Ran 10 point defects in crystals that contain sulfur in VASP with PBE+D3(BJ). The table lists the resulting change in volume per atom and distance to the site's neighbours.

| crystal | crystal structure | defect | change in volume (%) | mean distance to neighbours (Å) |
|---|---|---|---|---|
| GaInSeS | P-6m2 | N-doped, cell of 32 atoms | −3.28 | 1.9727 |
| GaIn3Se2S2 | P3m1 | 16.7% Ge | −0.92 | 2.4285 |
| TaW3SeS7 | P3m1 | 4.76% P | −0.07 | 2.4581 |
| NbMoSe2S2 | P3m1 | Cl-doped, cell of 24 atoms | −1.53 | 2.4743 |
| GaInS2 | P-6m2 | Cd-doped, cell of 32 atoms | −1.23 | 2.5752 |
| MoSnS4 | P-6m2 | Sb-doped, cell of 24 atoms | 0.33 | 2.5873 |
| Hf2Sn3Se3S7 | P3m1 | 14.3% P | −1.49 | 2.6117 |
| Sb2S3 | Pnma | Sn-doped, cell of 40 atoms | −0.56 | 2.6311 |
| Sn3Se4S2 | P3m1 | 6.25% Bi | 1.83 | 2.8581 |
| ZrSn3Se4S4 | P3m1 | Bi-doped, cell of 36 atoms | 1.69 | 3.0261 |

Distance to the site's neighbours runs from 1.9727 Å for N-doped GaInSeS up to 3.0261 Å for Bi-doped ZrSn3Se4S4. Sorting by change in volume per atom roughly sorts by distance to the site's neighbours too. A larger change in volume per atom mostly goes with a larger distance to the site's neighbours. Compare TaW3SeS7 with 4.76% P and Hf2Sn3Se3S7 with 14.3% P. TaW3SeS7 with 4.76% P has the larger change in volume per atom, −0.07 % against −1.49 %. But its distance to the site's neighbours is smaller, 2.4581 Å against 2.6117 Å. Same for GaIn3Se2S2 with 16.7% Ge and Cl-doped NbMoSe2S2. GaIn3Se2S2 with 16.7% Ge has the larger change in volume per atom, −0.92 % against −1.53 %. Its distance to the site's neighbours of 2.4285 Å is still smaller than the 2.4743 Å of Cl-doped NbMoSe2S2. The 4 crystals that contain tin average 2.7708 Å in distance to the site's neighbours. The others average 2.4233 Å.